### Calculated maximum gap near the Fermi level, distance to the site's neighbours and change in volume per atom across gold-doped crystals

Listed below are 11 gold-doped crystals, each with its maximum gap near the Fermi level, distance to the site's neighbours and change in volume per atom as calculated with r2SCAN+rVV10 in the unnamed plane-wave code.

| crystal | crystal structure | defect | max. gap near the Fermi level (eV) | mean distance to neighbours (Å) | change in volume (%) |
|---|---|---|---|---|---|
| Sb2Te3 | R-3m | Au-doped, cell of 35 atoms | 0.49 | 2.9512 | -2.41 |
| BiFeO3 | R3c | Au-doped, cell of 40 atoms | 1.22 | 2.1630 | 1.95 |
| Cu2ZnSnSe4 | I-42m | Au-doped, cell of 32 atoms | 0.24 | 2.5648 | 1.45 |
| ZnS | R3m | Au-doped, cell of 30 atoms | 2.14 | 2.4449 | 0.79 |
| Si3N4 | P6_3/m | Au-doped, cell of 42 atoms | 3.21 | 2.0435 | 1.85 |
| HfS2 | CdI2 type | Au-doped, cell of 27 atoms | 0.39 | 2.5333 | -0.28 |
| PbTe | rock salt | Au-doped, cell of 32 atoms | 0.66 | 3.0635 | -2.39 |
| Si2N2O | Cmc2_1 | Au-doped, cell of 40 atoms | 3.52 | 2.0463 | 1.30 |
| InSe | P-6m2 | Au-doped, cell of 32 atoms | 0.32 | 2.5667 | -1.09 |
| CdSiP2 | I-42d | Au-doped, cell of 40 atoms | 1.07 | 2.4463 | -0.86 |
| WO3 | P4/ncc | Au-doped, cell of 32 atoms | 0.78 | 1.9486 | -0.67 |

In general, a larger distance to the site's neighbours goes with a smaller maximum gap near the Fermi level, though not in every case. One exception is Au-doped ZnS: its distance to the site's neighbours is larger than that of Au-doped WO3 (2.4449 Å against 1.9486 Å), yet its maximum gap near the Fermi level, 2.14 eV, is larger than that of Au-doped WO3, 0.78 eV.